We report the mean nearest-neighbour distance and basal-plane phonon-limited resistivity at 300 K of 10 crystals of four elements, calculated at the r2SCAN level with the unnamed plane-wave code. As with any such calculation, the results leave open whether all of these crystals can be made. Several exist only on paper.

```
crystal	structure	mean nearest-neighbour distance (Å)	basal-plane phonon-limited resistivity at 300 K (μΩ cm)
Al3NiRhRu	P4mm	2.53	8.36
ZrTaAlC	P-6m2	2.40	34.56
TiAlWC	P-3m1	2.27	14.27
NiAuPdSn	P3m1	2.52	14.08
Ti3NbAl2N2	P3m1	2.27	20.49
In2Cu2SnSb	P-4m2	2.77	11.42
Ti3VAl2N2	P3m1	2.23	24.98
ZrNb2VN4	P3m1	2.17	28.89
ZrTaVN3	P-6	2.11	62.02
NbWCN	P3m1	2.19	28.00
```

We find the lowest basal-plane phonon-limited resistivity at 300 K for Al3NiRhRu, 8.36 μΩ cm, and the highest for ZrTaVN3, 62.02 μΩ cm. The data show a tendency for mean nearest-neighbour distance to be smaller where basal-plane phonon-limited resistivity at 300 K is higher. This does not hold for ZrTaAlC and Ti3VAl2N2: ZrTaAlC has the higher basal-plane phonon-limited resistivity at 300 K (34.56 μΩ cm against 24.98 μΩ cm), but its mean nearest-neighbour distance is larger (2.40 Å against 2.23 Å). Crystals that contain zirconium (3 in total) have a mean basal-plane phonon-limited resistivity at 300 K of 41.82 μΩ cm, against 17.37 μΩ cm for the others.